# Crystals of space group R-3 that contain tellurium: computed lattice parameter a and density

Below you will find lattice parameter a and density of 6 crystals of space group R-3 that contain tellurium. The numbers come from rVV10 calculations run in the unnamed plane-wave code. Mean atomic mass is listed for reference only. It comes from the formula, not from the calculations.

```
crystal	a (Å)	mean atomic mass (u)	density (g/cm³)
InGeTe3	7.29	114.05	5.756
SiSbTe3	7.35	106.53	5.314
MnGeTe3	7.00	102.07	5.952
GeSbTe3	7.44	115.44	5.690
SiBiTe3	7.44	123.97	5.998
CrSiTe3	6.90	92.58	5.407
```

In most cases a larger lattice parameter a goes along with a higher mean atomic mass. The trend breaks for SiSbTe3 and InGeTe3. With 7.35 Å against 7.29 Å, the lattice parameter a of SiSbTe3 is larger, while its mean atomic mass of 106.53 u is lower than the 114.05 u of InGeTe3.